## Films with (110) faces: calculated minimum direct gap, electron affinity and ionisation energy

Below are calculated values of the minimum direct gap, electron affinity and ionisation energy for 9 films with (110) faces, obtained with r2SCAN+D4 in VASP 6.6.1. Before the calculations, the structures were relaxed with a different method, PBE.

| crystal | crystal structure | film | minimum direct gap (eV) | electron affinity (eV) | ionisation energy (eV) |
|---|---|---|---|---|---|
| CsTlI2(110) | – | 11 Å, Tl at the surface | 3.18 | 2.887 | 6.050 |
| MgO(110) | zinc blende | 8.2 Å | 3.56 | 2.376 | 5.709 |
| CdO(110) | zinc blende | 10.9 Å | 0.69 | 5.226 | 5.915 |
| KI(110) | CsCl type | 12.3 Å | 3.75 | 1.532 | 5.285 |
| AlB2P3(110) | Cmc2_1 | 15.5 Å | 1.69 | 4.053 | 5.173 |
| AlP(110) | – | 8 Å, P at the surface | 2.11 | 4.269 | 6.054 |
| CsAu(110) | CsCl type | 15.5 Å | 1.73 | 2.275 | 3.924 |
| Al2PN(110) | – | 8 Å, N at the surface | 1.01 | 4.122 | 5.131 |
| CsI(110) | – | 11 Å, Cs at the surface | 4.12 | 1.284 | 5.404 |

The minimum direct gap tends to run against the electron affinity, being smaller for most crystals whose electron affinity is larger. A counterexample is CsTlI2(110), whose electron affinity (2.887 eV) is larger than that of CsAu(110) (2.275 eV) but whose minimum direct gap (3.18 eV) is larger than the value for CsAu(110) (1.73 eV). The comparison of AlP(110) and AlB2P3(110) does not fit the tendency either, since AlP(110) has the larger electron affinity, 4.269 eV against 4.053 eV, while its minimum direct gap is larger, 2.11 eV against 1.69 eV for AlB2P3(110). The minimum direct gap is largest for CsI(110) (4.12 eV) and smallest for CdO(110) (0.69 eV). Averaged over the 3 crystals that contain iodine, the minimum direct gap is 3.68 eV, whereas the remaining crystals average 1.80 eV.